All 6 crystals that contain chlorine in the table were run with LDA in PySCF, and the columns give effective electron mass and band gap. For the structures themselves, a prior relaxation with PBE was used.

```
crystal         structure  electron mass (mₑ)  band gap (eV)
CuCl          zinc blende                0.16           0.34
Cs3La3Si2Cl4           Cc                0.58           0.58
K2AlAgCl6           Fm-3m                0.30           1.67
CsPbBrCl2          P4/mmm                0.22           1.69
CsPbBr2Cl          P4/mmm                0.22           1.70
CsRbICl              P4mm                0.39           3.70
```

For CuCl the effective electron mass is 0.16 mₑ, the smallest in the set, whereas Cs3La3Si2Cl4 reaches 0.58 mₑ, the largest. There's no obvious connection between band gap and effective electron mass in these numbers. Calculated at the LDA level, band gaps are typically smaller than measured. Some of the crystals listed exist only on paper, and calculations of this kind do not settle whether all of them can be made.